The table below lists the mean nearest-neighbour distance and birefringence of 9 crystals of space group R3, all calculated with PBEsol in VASP 6.6.1.

```
crystal    mean nearest-neighbour distance (Å)  birefringence, extraordinary less ordinary index
Al2S3                                     2.22                                              0.04
In3BiO6                                   2.16                                             −0.09
LaSc2AlO6                                 2.01                                             −0.13
KLiNb2O6                                  1.98                                             −0.10
Y2AlGaO6                                  1.97                                             −0.06
Mg2HfTiO6                                 1.97                                             −0.21
Sc2AlGaO6                                 1.96                                             −0.07
Ga3InO6                                   1.96                                             −0.04
Mg2SiSnO6                                 1.88                                             −0.11
```

Among these crystals, Mg2SiSnO6 has the smallest mean nearest-neighbour distance, 1.88 Å, while Al2S3 has the largest mean nearest-neighbour distance, 2.22 Å. We looked for a trend between the mean nearest-neighbour distance and the birefringence here and found none worth stating. With nearly equal mean nearest-neighbour distance (1.97 Å and 1.96 Å), Mg2HfTiO6 and Sc2AlGaO6 still end up with quite different values of the birefringence, -0.21 and -0.07.